# Calculated Fermi velocity and density for crystals of space group Amm2

Below are the Fermi velocity and density of 9 crystals of space group Amm2. Every value was computed with PBE using CP2K 2026.2.

<table>
<tr><th>crystal</th><th>mean Fermi velocity (×10⁵ m/s)</th><th>density (g/cm³)</th></tr>
<tr><td>Ca2GaAg</td><td>4.23</td><td>3.9</td></tr>
<tr><td>Ca2InAg</td><td>3.93</td><td>4.3</td></tr>
<tr><td>Ca2ZnPt</td><td>4.92</td><td>5.7</td></tr>
<tr><td>Zn2TeSe</td><td>4.59</td><td>5.9</td></tr>
<tr><td>Cd2TeSe</td><td>3.83</td><td>6.2</td></tr>
<tr><td>LaNiC2</td><td>2.94</td><td>6.5</td></tr>
<tr><td>LuNiC2</td><td>3.92</td><td>9.2</td></tr>
<tr><td>TaNiH</td><td>4.00</td><td>13.0</td></tr>
<tr><td>CuPt</td><td>4.35</td><td>14.5</td></tr>
</table>

CuPt has the highest density in the table, at 14.5 g/cm³, while Ca2GaAg has the lowest density, at 3.9 g/cm³. We see no consistent pattern between the density and the Fermi velocity among these entries. Averaged over the 3 entries that contain calcium, the density comes to 4.6 g/cm³, against 9.2 g/cm³ for the remaining crystals.